## Computed Fermi velocity, Poisson's ratio and elastic constant C12 for crystals that contain tin

Calculated with PBEsol in the unnamed plane-wave code, the Fermi velocity, Poisson's ratio and elastic constant C12 of 10 crystals that contain tin are collected in the table below. These results do not show whether each crystal can be made. Some are known only on paper.

| crystal | structure | mean Fermi velocity (×10⁵ m/s) | Poisson's ratio | C12 (GPa) |
|---|---|---|---|---|
| Fe2CoSn | F-43m | 3.39 | 0.3351 | 164 |
| Fe3Sn | Fm-3m | 3.34 | 0.3675 | 163 |
| LiCo2Sn | Heusler | 3.12 | 0.2826 | 113 |
| Cu2Sn | I4/mmm | 11.13 | 0.3952 | 104 |
| CuPdSn2 | P-3m1 | 10.11 | 0.3518 | 98 |
| AuPdSnSb | P3m1 | 8.65 | 0.3713 | 97 |
| InNiAuSn | P3m1 | 7.63 | 0.3520 | 93 |
| NiAuSnSb | P3m1 | 7.29 | 0.3428 | 87 |
| AgAuSn2 | P-3m1 | 10.49 | 0.3748 | 78 |
| SnSF2 | P4/mmm | 1.70 | 0.2695 | 7 |

Of all entries, Cu2Sn shows the highest Poisson's ratio and SnSF2 the lowest, with 0.3952 and 0.2695 respectively. Taken over the whole table, a higher Poisson's ratio is mostly found together with a higher Fermi velocity. With a Fermi velocity of 10.11 ×10⁵ m/s, CuPdSn2 exceeds Fe3Sn (3.34 ×10⁵ m/s) in this respect, yet the Poisson's ratio of CuPdSn2, 0.3518, is lower than that of Fe3Sn, 0.3675.